### Calculated longitudinal speed of sound and Debye temperature of crystals that contain aluminium

This table holds the longitudinal speed of sound and Debye temperature of 6 crystals that contain aluminium. All values were computed in GPAW 26.7.0 at the PBEsol+D3(BJ) level.

| crystal | structure | longitudinal speed of sound (km/s) | elastic Debye temperature (K) |
|---|---|---|---|
| GaAl3N4 | P-43m | 9.4 | 795.09 |
| Al3AsP2 | P3m1 | 7.0 | 466.75 |
| Al2AsP | Pmn2_1 | 6.7 | 441.31 |
| AlAs | wurtzite | 5.8 | 372.04 |
| Al2Au | antifluorite | 4.8 | 299.36 |
| CsKNaAlH6 | F-43m | 4.7 | 405.68 |

The Debye temperature ranges from 299.36 K for Al2Au up to 795.09 K for GaAl3N4. The Debye temperature and the longitudinal speed of sound tend to go together. A higher Debye temperature usually comes with a higher longitudinal speed of sound. Compare CsKNaAlH6 and AlAs: the Debye temperature is 405.68 K for CsKNaAlH6 and 372.04 K for AlAs, while the longitudinal speed of sound is 4.7 km/s and 5.8 km/s. So here the higher Debye temperature goes with the lower longitudinal speed of sound.